**Results for crystals of three elements: mean nearest-neighbour distance, Fermi velocity and density of states near the Fermi level**

Calculations with PBE, carried out in GPAW 26.7.0, provide the mean nearest-neighbour distance, Fermi velocity and density of states near the Fermi level of the 10 crystals of three elements listed below. It should be kept in mind that the mean atomic mass follows from the composition and was not calculated.

| crystal | structure | mean nearest-neighbour distance (Å) | mean atomic mass (u) | mean Fermi velocity (×10⁵ m/s) | DOS within 0.2 eV of the Fermi level (states/eV per atom) |
|---|---|---|---|---|---|
| PtIrSi | half-Heusler | 2.46 | 138.46 | 9.980 | 0.311 |
| AlInPt | half-Heusler | 2.70 | 112.29 | 10.737 | 0.389 |
| HfNbGe2 | R-3m | 2.66 | 104.16 | 3.928 | 0.575 |
| CuAgSn2 | P-3m1 | 2.72 | 102.21 | 10.242 | 0.360 |
| HfMoSi | P3m1 | 2.55 | 100.84 | 3.921 | 0.550 |
| Cu2AgSn | Heusler | 2.76 | 88.42 | 11.818 | 0.225 |
| TiInAs2 | P3m1 | 2.55 | 78.13 | 1.807 | 0.686 |
| InCo2Ge | Heusler | 2.63 | 76.33 | 4.647 | 0.437 |
| Li2LaCd | Heusler | 3.12 | 66.30 | 2.616 | 1.161 |
| LiMgAl | half-Heusler | 2.73 | 19.41 | 8.911 | 0.501 |

As a rule, though not without exceptions, the crystals with the higher Fermi velocity are those with the lower density of states near the Fermi level. One exception is AlInPt, compared with PtIrSi. Although the Fermi velocity of AlInPt is higher (10.737 ×10⁵ m/s against 9.980 ×10⁵ m/s), its density of states near the Fermi level (0.389 states/eV per atom) is higher than that of PtIrSi (0.311 states/eV per atom). The density of states near the Fermi level ranges from 0.225 states/eV per atom for Cu2AgSn to 1.161 states/eV per atom for Li2LaCd.